Crystals that contain lead: calculated minimum direct gaps

Using GPAW with HSE06@PBE, I obtained minimum direct gaps for 16 crystals that contain lead. These are listed in the table. For the structures, I used those obtained earlier by relaxation with PBE. The mean atomic mass is not a result of the calculations. It follows directly from the formula.

| crystal | minimum direct gap (eV) | mean atomic mass (u) |
|---|---|---|
| WPbO4 (I4_1/a) | 4.839 | 76 |
| Li8PbO6 (R-3) | 3.890 | 24 |
| MgPb2Br6 (P-3m1) | 3.864 | 102 |
| Zn3WPb3Sb2O14 (P321) | 3.743 | 64 |
| MgMoPb2O6 (Fm-3m) | 3.611 | 63 |
| LaNbPb2O6 (C2/m) | 3.197 | 74 |
| Pb2Bi2O5 (P2_1/c) | 3.148 | 101 |
| RbPbCl3 (cubic perovskite) | 2.766 | 80 |
| BaSn2PbO6 (I-42m) | 2.655 | 68 |
| SnPb2S4 (Ama2) | 2.550 | 94 |
| Si2Ge3PbN8 (Pm) | 2.452 | 42 |
| Zn3Pb3TeSe3S2 (P31m) | 1.806 | 104 |
| Cs2SnPbI6 (P4/m) | 1.517 | 135 |
| Tl2SnPbI6 (P4/mmm) | 1.245 | 150 |
| SnPb2Te2Se (Imm2) | 0.967 | 145 |
| GePb2SeS2 (P3m1) | 0.818 | 105 |

As a rule, the mean atomic mass is lower where the minimum direct gap is larger, though not in every case. This does not hold for MgPb2Br6 and Si2Ge3PbN8. Although MgPb2Br6 has the larger minimum direct gap (3.864 eV against 2.452 eV), its mean atomic mass of 102 u is higher than that of Si2Ge3PbN8, 42 u. Of all the crystals, WPbO4 has the largest minimum direct gap, at 4.839 eV, and GePb2SeS2 has the smallest, at 0.818 eV.